The table lists the mean nearest-neighbour distance and density of 6 crystals of space group C2/c, calculated with PBE+D3(BJ) in CP2K 2026.2.

| crystal | mean nearest-neighbour distance (Å) | density (g/cm³) |
|---|---|---|
| Sb2Te3 | 2.98 | 6.8 |
| InCuO | 2.02 | 5.8 |
| CsLuC2O6 | 1.56 | 4.6 |
| CsGaS2 | 2.64 | 3.5 |
| SnO2 | 2.00 | 5.4 |
| GeSe2 | 2.40 | 4.5 |

In these crystals, the mean nearest-neighbour distance and the density do not appear to be related in any clear way. Among the crystals listed, Sb2Te3 has the largest mean nearest-neighbour distance, at 2.98 Å, and CsLuC2O6 the smallest mean nearest-neighbour distance, at 1.56 Å.